**Calculated net spin moment per atom and density of states near the Fermi level of crystals that contain ruthenium**

Calculations with LDA (VWN) in FLEUR gave the net spin moment per atom and density of states near the Fermi level of 6 crystals that contain ruthenium. The table shows the results. The crystal structures had been relaxed with r2SCAN before these calculations. Unlike the other columns, the mean atomic mass is not computed. It is fixed by the formula.

```
crystal     structure  net moment per atom (μB)  DOS within 0.2 eV of the Fermi level (states/eV per atom)  mean atomic mass (u)
CoPt2RuSi4         Pm                      0.00                                                       0.30                  82.8
SrRuO3         I4/mcm                      0.24                                                       0.72                  47.3
TaRuPb2O6      P4/mmm                      0.04                                                       0.43                  79.2
AlRuBi2O6         R-3                      0.10                                                       0.49                  64.2
SrCaRu2O6      P4/mmm                      0.27                                                       0.70                  42.6
Co6NiRu          Pmm2                      1.20                                                       1.19                  64.2
```

Of all crystals here, Co6NiRu has the largest net spin moment per atom, with 1.20 μB. At the other end is CoPt2RuSi4, with 0.00 μB. There is a trend between the density of states near the Fermi level and the net spin moment per atom. Crystals with a higher density of states near the Fermi level mostly show a larger net spin moment per atom. SrRuO3 and SrCaRu2O6 break the pattern. The density of states near the Fermi level is 0.72 states/eV per atom for SrRuO3 and 0.70 states/eV per atom for SrCaRu2O6. The net spin moment per atom is 0.24 μB for SrRuO3 and 0.27 μB for SrCaRu2O6, so that of SrRuO3 is smaller.